**Indium vacancies: outward shift of the neighbours and defect formation energy**

The table below lists outward shift of the neighbours and defect formation energy for 17 indium vacancies, calculated with PET-MAD-S 1.6 in UPET.

<table>
<tr><th>crystal</th><th>crystal structure</th><th>defect</th><th>mean outward shift of neighbours (Å)</th><th>defect formation energy (eV)</th></tr>
<tr><td>AlInSbAs</td><td>R3m</td><td>In vacancy, cell of 27 atoms</td><td>-0.4</td><td>1.75</td></tr>
<tr><td>Ga4In3Sb6As</td><td>Cm</td><td>In vacancy (site 3 of 3), cell of 27 atoms</td><td>-0.4</td><td>2.39</td></tr>
<tr><td>Al5In2Sb6As</td><td>Cm</td><td>In vacancy (site 2 of 2), cell of 27 atoms</td><td>-0.4</td><td>2.74</td></tr>
<tr><td>AlGaIn2Sb2As2</td><td>Pmm2</td><td>In vacancy, cell of 31 atoms</td><td>-0.3</td><td>2.40</td></tr>
<tr><td>GaIn2Sb3</td><td>P3m1</td><td>In vacancy (site 1 of 2), cell of 23 atoms</td><td>-0.3</td><td>2.63</td></tr>
<tr><td>AlIn7Sb2As6</td><td>Pm</td><td>In vacancy (site 1 of 7), cell of 31 atoms</td><td>-0.3</td><td>3.63</td></tr>
<tr><td>LuInAu2</td><td>Heusler</td><td>In vacancy, cell of 31 atoms</td><td>-0.3</td><td>1.45</td></tr>
<tr><td>In2CuAgS4</td><td>P-4m2</td><td>In vacancy, cell of 31 atoms</td><td>-0.2</td><td>3.70</td></tr>
<tr><td>AlInCu2Se4</td><td>I-4</td><td>In vacancy, cell of 31 atoms</td><td>-0.2</td><td>2.56</td></tr>
<tr><td>In4AsP3</td><td>P3m1</td><td>In vacancy (site 4 of 4), cell of 31 atoms</td><td>-0.2</td><td>4.33</td></tr>
<tr><td>AlGa4In3P8</td><td>Pm</td><td>In vacancy (site 1 of 3), cell of 31 atoms</td><td>-0.1</td><td>4.17</td></tr>
<tr><td>InAg6Sn</td><td>P4/mmm</td><td>In vacancy, cell of 31 atoms</td><td>-0.1</td><td>1.13</td></tr>
<tr><td>Ta6In5</td><td>P6_3/mmc</td><td>In vacancy (next to 9 Ta), cell of 43 atoms</td><td>0.0</td><td>3.35</td></tr>
<tr><td>GaIn3Pt2</td><td>P-4m2</td><td>In vacancy (site 2 of 3), cell of 23 atoms</td><td>0.1</td><td>1.65</td></tr>
<tr><td>In2Au2BiSb</td><td>P-4m2</td><td>In vacancy (site 2 of 2), cell of 23 atoms</td><td>0.1</td><td>0.86</td></tr>
<tr><td>YIn3N4</td><td>Pm-3m</td><td>In vacancy, cell of 31 atoms</td><td>0.2</td><td>4.42</td></tr>
<tr><td>InBiS3</td><td>P2_1/m</td><td>In vacancy, cell of 29 atoms</td><td>0.3</td><td>3.76</td></tr>
</table>

Sorting by outward shift of the neighbours does not bring the defect formation energies into any recognisable order. Of all entries, the In vacancy in YIn3N4 shows the highest defect formation energy (4.42 eV) and the In vacancy in In2Au2BiSb the lowest (0.86 eV).